Calculated volume per atom, band gap and density for crystals of space group I4/mmm that contain silver

Below are 6 crystals of space group I4/mmm that contain silver. Their volume per atom, band gap and density come from calculations with PBE+D4, run in CP2K 2026.2.

\begin{tabular}{lrrr}
\hline
crystal & volume per atom (Å³) & band gap (eV) & density (g/cm³) \\
\hline
KAgO & 22.355 & 1.514 & 4.0 \\
CdAg2 & 18.024 & 0.000 & 10.1 \\
CsAgO & 27.632 & 1.503 & 5.1 \\
Al4Ag & 16.017 & 0.000 & 4.5 \\
NaAgO & 17.186 & 1.212 & 4.7 \\
RbAgO & 24.949 & 1.434 & 4.6 \\
\hline
\end{tabular}

The band gap and the volume per atom tend to move together. A crystal with a larger band gap usually has a larger volume per atom as well. The tendency does not hold everywhere. Take KAgO and CsAgO. The band gap of KAgO is 1.514 eV and that of CsAgO is 1.503 eV, so KAgO has the larger band gap. Even so, the volume per atom of KAgO is smaller than that of CsAgO, 22.355 Å³ compared with 27.632 Å³.

We should expect the band gaps from PBE+D4 to be somewhat small. They are usually below the measured ones.